Crystals that contain lead compared by density of states at the Fermi level, volume per atom and density

The values of density of states at the Fermi level, volume per atom and density in this table are calculated, not measured. They come from LDA runs in VASP 6.6.1 for 7 crystals that contain lead. The mean atomic mass is not a calculated result. It follows from the formula.

```
crystal             DOS at the Fermi level (states/eV per atom)  volume per atom (Å³)  mean atomic mass (u)  density (g/cm³)
TiNbPb2Se6 (P-3m1)                                         0.23                  23.3                   103              7.3
HgPb2H6 (I4/mmm)                                           0.21                  11.7                    69              9.8
GePb (zinc blende)                                         0.16                  30.7                   140              7.6
ZnPb2H6 (I4/mmm)                                           0.15                  10.9                    54              8.2
CuPb2H6 (I4/mmm)                                           0.14                  10.2                    54              8.7
CdPb2H6 (I4/mmm)                                           0.11                  11.7                    59              8.4
MgPb2H6 (I4/mmm)                                           0.09                  11.4                    49              7.2
```

- The density of states at the Fermi level is highest for TiNbPb2Se6, with 0.23 states/eV per atom. It is lowest for MgPb2H6, with 0.09 states/eV per atom.
- In this table, the mean atomic mass tends to be higher where the density of states at the Fermi level is higher.
- Compare ZnPb2H6 with CdPb2H6. The density of states at the Fermi level of ZnPb2H6 is higher, at 0.15 states/eV per atom versus 0.11 states/eV per atom. Its mean atomic mass, at 54 u versus 59 u, is lower all the same.
- Along ZnPb2H6 0.15 states/eV per atom, CdPb2H6 0.11 states/eV per atom, HgPb2H6 0.21 states/eV per atom, only one element changes, each time to the next one down its group. The density of states at the Fermi level goes up at some steps and down at others.